# Calculated electron affinity, minimum direct gap and ionisation energy of films with (100) faces

Below are the electron affinity, minimum direct gap and ionisation energy of 11 films with (100) faces. All values come from calculations with rSCAN in VASP 6.6.1. Before these calculations, the structures had been relaxed with r2SCAN.

```
crystal	crystal structure	film	electron affinity (eV)	minimum direct gap (eV)	ionisation energy (eV)
GeO2(100)	rutile	11.1 Å	6.1	2.8	8.862
HfSnO4(100)	Cmmm	13.4 Å	5.9	2.1	7.827
GaB2N3(100)	Imm2	4.1 Å	4.5	1.5	5.893
Sc2GeTe4(100)	I-4m2	5.8 Å	4.2	1.4	5.138
ZrSO(100)	P4/nmm	5.4 Å	4.0	2.0	5.974
BSbO4(100)	I-4	12.0 Å	3.9	3.1	6.777
Mg5Te3Se2(100)	C2/m	13.7 Å	3.8	1.7	5.467
HfO2(100)	Pca2_1	10.4 Å	2.8	4.6	7.491
SrAgSF(100)	P4/nmm	8.1 Å	2.8	1.2	4.033
Sc5InN6(100)	C2/m	6.8 Å	2.8	1.2	3.953
BaCdAsF(100)	P4/nmm	8.8 Å	2.5	1.2	3.660
```

Of the crystals in the table, GeO2(100) has the highest ionisation energy (8.862 eV) and BaCdAsF(100) has the lowest ionisation energy (3.660 eV). On the whole, the ionisation energy and the minimum direct gap rise together: where the ionisation energy is higher, the minimum direct gap is mostly larger too. Not every pair follows the tendency. GeO2(100) has the higher ionisation energy (8.862 eV, compared with 7.491 eV for HfO2(100)), yet its minimum direct gap is smaller (2.8 eV, compared with 4.6 eV). If we take only the 5 crystals that contain oxygen, the mean ionisation energy is 7.386 eV. The crystals outside this group give a mean of 4.691 eV.